The table below lists defect formation energy and density of states near the Fermi level for 13 calcium vacancies, all calculated with PBEsol in GPAW.

```
crystal	crystal structure	defect	defect formation energy (eV)	DOS within 0.4 eV of the Fermi level (states/eV per atom)
CaMnSi	P4/nmm	Ca vacancy, cell of 23 atoms	2.60	0.773
CaGaGe	P6_3/mmc	Ca vacancy (next to 6 Ge), cell of 35 atoms	2.61	0.177
CaCd3O4	P4/mmm	Ca vacancy, cell of 31 atoms	8.30	0.554
CaSi2	CdI2 type	Ca vacancy, cell of 26 atoms	2.65	0.249
CaCuP	P6_3/mmc	Ca vacancy, cell of 23 atoms	3.56	0.223
Ca2Ge2Sn	P4/mbm	Ca vacancy, cell of 29 atoms	2.97	0.452
CaIn2	P6_3/mmc	Ca vacancy, cell of 35 atoms	0.42	0.220
CaTaFe4	F-43m	Ca vacancy, cell of 23 atoms	1.22	0.903
CaAg	Cmcm	Ca vacancy, cell of 23 atoms	1.52	0.514
CaIr2	cubic Laves	Ca vacancy, cell of 23 atoms	3.94	0.928
SrCa3Mg8	P3m1	Ca vacancy (next to 4 Ca and 12 Mg), cell of 35 atoms	1.74	0.696
CaZrPt6B	P4mm	Ca vacancy, cell of 35 atoms	3.72	0.316
Ca2Pd3Ge	R-3m	Ca vacancy, cell of 23 atoms	1.65	0.340
```

The Ca vacancy in CaIr2 comes out with the highest density of states near the Fermi level, 0.928 states/eV per atom. The lowest density of states near the Fermi level belongs to the Ca vacancy in CaGaGe, at 0.177 states/eV per atom. Defect formation energy and density of states near the Fermi level look unrelated in this set, at least as far as we can tell from the table. The Ca vacancy in CaMnSi and the Ca vacancy in CaSi2 have nearly the same defect formation energy (2.60 eV and 2.65 eV) but clearly different densities of states near the Fermi level: 0.773 states/eV per atom and 0.249 states/eV per atom.

For the record: neutral defects only, and the energies assume atoms are exchanged with the pure elements.